Defect formation energy and maximum shift of a host atom computed for hydrogen interstitials

Here are 14 hydrogen interstitials. For each I give the defect formation energy and maximum shift of a host atom as I calculated them at the SevenNet-l3i5 level with SevenNet.

| crystal | crystal structure | defect | defect formation energy (eV) | max. shift of a host atom (Å) |
|---|---|---|---|---|
| MgZnAl4O8 | F-43m | H interstitial, cell of 29 atoms | 2.739 | 0.03 |
| Al4Cu | I4/mmm | H interstitial, cell of 26 atoms | 0.195 | 0.10 |
| ZnPt3O6 | Cmmm | H interstitial, cell of 31 atoms | 0.829 | 0.10 |
| Pt | I4/mmm | H interstitial, −1% biaxial strain in the (001) plane, cell of 28 atoms | 1.181 | 0.10 |
| MoB2 | R-3m | H interstitial, cell of 25 atoms | 1.387 | 0.12 |
| Li | hcp | H interstitial, cell of 49 atoms | -0.731 | 0.14 |
| BaEuSi4 | P-3m1 | H interstitial, cell of 25 atoms | -0.117 | 0.16 |
| PbO2 | Pbcn | H interstitial, cell of 25 atoms | -1.675 | 0.18 |
| GaAl3N4 | Pm-3m | H interstitial, cell of 33 atoms | 2.219 | 0.22 |
| Hf3TiN4 | Pm-3m | H interstitial, cell of 33 atoms | 1.349 | 0.23 |
| VC | rock salt | H interstitial, cell of 33 atoms | 1.077 | 0.24 |
| Al2GaInO6 | R3 | H interstitial, cell of 41 atoms | 1.615 | 0.32 |
| Ge | P6_3/mmc | H interstitial, cell of 33 atoms | 0.782 | 0.38 |
| Si3Ge2 | R-3m | H interstitial, cell of 31 atoms | 0.907 | 0.40 |

I can't find any clear relation between maximum shift of a host atom and defect formation energy in this table. The H interstitial in Si3Ge2 comes out on top in maximum shift of a host atom at 0.40 Å, while the H interstitial in MgZnAl4O8 sits at the bottom with 0.03 Å. For the defect energies, atoms are exchanged with the pure elements, and the defects carry no charge.